**Calculated volume per atom and band gap of crystals of space group C2/m that contain selenium**

This table gives the volume per atom and band gap of 8 crystals of space group C2/m that contain selenium, as obtained from HSE06 calculations carried out in the unnamed code.

| crystal | volume per atom (Å³) | band gap (eV) |
|---|---|---|
| GeSn2Te2Se2 | 27.992 | 0.00 |
| GeSn2Se4 | 25.920 | 0.00 |
| Mg6Te5Se | 25.116 | 1.18 |
| Sc2Se3 | 24.302 | 1.57 |
| Mg6TeSe5 | 21.358 | 2.17 |
| HfCu2Se3 | 21.267 | 1.39 |
| Mg6Se5S | 19.917 | 2.78 |
| Mg5SeS4 | 18.088 | 3.37 |

At the two ends of the range in volume per atom are GeSn2Te2Se2, with 27.992 Å³, and Mg5SeS4, with 18.088 Å³. Looking down the table, one sees that the volume per atom mostly runs opposite to the band gap: crystals with a larger band gap usually have a smaller volume per atom. A comparison of Sc2Se3 with HfCu2Se3 runs against this tendency: Sc2Se3 has a larger band gap (1.57 eV against 1.39 eV), and yet its volume per atom, 24.302 Å³, is larger than the 21.267 Å³ of HfCu2Se3. The mean volume per atom is 21.120 Å³ for the 4 crystals that contain magnesium and 24.870 Å³ for all other entries.